## Data on band gap and mean nearest-neighbour distance for sheets that contain bismuth

The table lists the band gap and mean nearest-neighbour distance of 11 sheets that contain bismuth, calculated with r2SCAN in VASP.

| crystal | band gap (eV) | mean nearest-neighbour distance (Å) |
|---|---|---|
| ScBiSb2S6 | 1.372 | 2.568 |
| BiAs5Te7Se2 | 0.638 | 2.685 |
| Ge2Bi2S5 | 0.918 | 2.719 |
| ScBiSb2Se6 | 1.115 | 2.733 |
| BiCl3 | 3.807 | 2.734 |
| InBiSb4Te3Se6 | 0.833 | 2.818 |
| Bi2Br5Cl | 3.435 | 2.826 |
| Bi5SbTe3Se6 | 0.899 | 2.909 |
| BiSb5Te7Se2 | 0.808 | 2.963 |
| ScBiSb2Te6 | 1.055 | 2.963 |
| PbBi2Te4 | 1.323 | 3.140 |

At the extremes of band gap lie BiCl3, with 3.807 eV, and BiAs5Te7Se2, with 0.638 eV. The mean nearest-neighbour distance varies without a discernible dependence on the band gap. The mean band gap is 0.926 eV among the 6 crystals that contain tellurium and 2.129 eV among the others.